## Computed values: Young's modulus and elastic constant C44 of crystals of space group P-62m

Below are the Young's modulus and elastic constant C44 of 15 crystals of space group P-62m. We calculated them with PBE, using VASP.

```
crystal,Young's modulus (GPa),C44 (GPa)
ZrTa2N3,409.76,153
Ta2WN3,354.64,149
ZrRuC,315.95,135
TaP,150.33,81
PdPtSi,146.77,89
TaAs,112.31,64
Zn5TeC2,81.53,20
MgAgP,61.25,12
BaLiBi,38.98,23
NaS,33.19,8
Mg3ZnIn2,30.28,7
Mg4PBr5,27.41,16
Mg4PI5,20.79,13
Sc3CuTe2S3,11.91,1
Sc3CuSe2S3,10.37,0
```

Compare the Young's modulus with the elastic constant C44. In most cases the crystal whose Young's modulus is higher also has the higher elastic constant C44. MgAgP and Mg4PBr5 break the pattern. With 61.25 GPa against 27.41 GPa, MgAgP has the higher Young's modulus. Its elastic constant C44 of 12 GPa is lower than the 16 GPa of Mg4PBr5. For the 4 crystals that contain tantalum, the elastic constant C44 averages 112 GPa. For all the others it averages 29 GPa. Of all the crystals here, ZrTa2N3 has the highest elastic constant C44: 153 GPa. At the other end sits Sc3CuSe2S3, with 0 GPa.